## Defect formation energy, maximum shift of a host atom and outward shift of the neighbours for a set of point defects in crystals that contain ruthenium

Listed here are the defect formation energy, maximum shift of a host atom and outward shift of the neighbours of 13 point defects in crystals that contain ruthenium, as obtained from PET-OMAD-S calculations run in UPET.

\begin{tabular}{lrrrrr}
\hline
crystal & crystal structure & defect & defect formation energy (eV) & max. shift of a host atom (Å) & mean outward shift of neighbours (Å) \\
\hline
Ru2B3 & P6\_3/mmc & Ru-on-B antisite (6-fold site), cell of 40 atoms & 7.3 & 0.2 & 0.18 \\
LaRu2P2 & I4/mmm & Ru-on-La antisite, cell of 25 atoms & 3.9 & 0.2 & 0.01 \\
Ru3Re & P6\_3/mmc & Ru vacancy, cell of 23 atoms & 3.1 & 0.0 & -0.02 \\
RuMo & WC type & Ru vacancy, cell of 35 atoms & 3.1 & 0.1 & -0.01 \\
NbIrRu2 & P4/mmm & Ir vacancy, cell of 31 atoms & 3.1 & 0.0 & -0.01 \\
NbAl2Ru3 & Cmmm & Ru-on-Nb antisite, cell of 24 atoms & 2.3 & 0.0 & -0.01 \\
RuSi & CsCl type & Si-on-Ru antisite, cell of 32 atoms & 1.9 & 0.1 & 0.06 \\
TiNbRu2 & Heusler & Ru-on-Ti antisite, cell of 32 atoms & 1.6 & 0.1 & 0.10 \\
NiRuSiGe & P2\_1 & Ge vacancy, cell of 31 atoms & 1.5 & 0.2 & -0.05 \\
Al4Co2CuRu & I4/mmm & Ru vacancy, cell of 31 atoms & 1.5 & 0.0 & 0.00 \\
Ru4Si3Ge & R3 & Ru vacancy (next to 1 Ge, 6 Ru and 6 Si), cell of 31 atoms & 1.3 & 0.2 & -0.05 \\
Al6NiRh2Ru3 & Immm & Al-on-Ru antisite (8-fold site), cell of 24 atoms & 1.2 & 0.1 & 0.10 \\
TiTaRu2 & P4/mmm & Ta-on-Ru antisite, cell of 32 atoms & 0.8 & 0.1 & 0.02 \\
\hline
\end{tabular}

Of the crystals in the table, the Ru-on-B antisite in Ru2B3 has the highest defect formation energy (7.3 eV) and the Ta-on-Ru antisite in TiTaRu2 the lowest (0.8 eV). Sorting the crystals by outward shift of the neighbours does not bring the defect formation energy into any recognisable order.

All defects considered here are neutral. Their energies refer to atoms exchanged with the pure elements.